A comparison of band gap, density and formation energy across crystals that contain yttrium

This table summarises the band gap, density and formation energy of 11 crystals that contain yttrium. The values are not measured but were calculated with PBEsol in VASP.

```
crystal                   band gap (eV)  density (g/cm³)  formation energy (eV/atom)
Y2FeRuSi2 (P-4m2)                   0.0             6.02                     -0.7687
YCoS3 (cubic perovskite)            0.0             4.74                     -0.8299
YAl2N3 (C2/c)                       1.6             4.84                     -1.3151
YPd2Si2 (I4/mmm)                    0.0             7.15                     -1.0166
Y2Cu3BiO6 (C2/m)                    2.3             5.95                     -1.9347
LuYZn17 (R3m)                       0.0             7.95                     -0.2353
Y2Re4SiGeC2 (Amm2)                  0.0            11.16                     -0.3894
La3Y3Nb2O14 (Pm)                    2.9             6.03                     -3.4564
Y2PtSnO6 (R-3)                      0.0             7.15                     -2.1427
Y4Cu3Ir (Im-3m)                     0.0             7.74                     -0.3886
YNbO4 (P-4m2)                       1.7             6.04                     -3.0833
```

At the extremes of the table are LuYZn17, whose formation energy of -0.2353 eV/atom is the highest formation energy listed, and La3Y3Nb2O14, whose formation energy of -3.4564 eV/atom is the lowest formation energy. As a rule, though with some exceptions, the crystals with a higher formation energy are those with a smaller band gap. One departure concerns YAl2N3 and Y2PtSnO6. With a formation energy of -1.3151 eV/atom, YAl2N3 exceeds Y2PtSnO6 (-2.1427 eV/atom), while its band gap, at 1.6 eV, is larger than that of Y2PtSnO6, at 0.0 eV. Separating out the 4 crystals that contain oxygen gives a mean formation energy of -2.6543 eV/atom for this group and -0.7062 eV/atom for the others.